Table of minimum optical phonon frequency and refractive index for crystals of three elements

The table below lists minimum optical phonon frequency and refractive index for 10 crystals of three elements. These are calculated values, obtained with PBEsol using the unnamed code.

| crystal | structure | min. optical phonon at Γ (cm⁻¹) | long-wavelength refractive index |
|---|---|---|---|
| MgCd2S3 | Cmc2_1 | 40 | 2.3 |
| HfGe3O8 | P-42m | -208 | 2.3 |
| KNbO3 | R3m | 177 | 2.4 |
| RbCdF3 | cubic perovskite | 56 | 1.6 |
| GaInO3 | P6_3/mmc | 83 | 2.1 |
| BaSnO3 | cubic perovskite | 121 | 2.2 |
| Mg6Se5S | R3 | 57 | 2.2 |
| LiYS2 | I-42d | 77 | 2.1 |
| NaNbO3 | R-3 | 158 | 2.0 |
| Na3NbO8 | I-42m | -54 | 1.7 |

Looking at the minimum optical phonon frequency, the range runs from -208 cm⁻¹ for HfGe3O8 up to 177 cm⁻¹ for KNbO3. I could not see any consistent connection between the refractive indices and the minimum optical phonon frequencies in this set.

A quick note on reading the phonon table: imaginary frequencies are listed as negative numbers, and any one of them means the structure isn't stable in this form.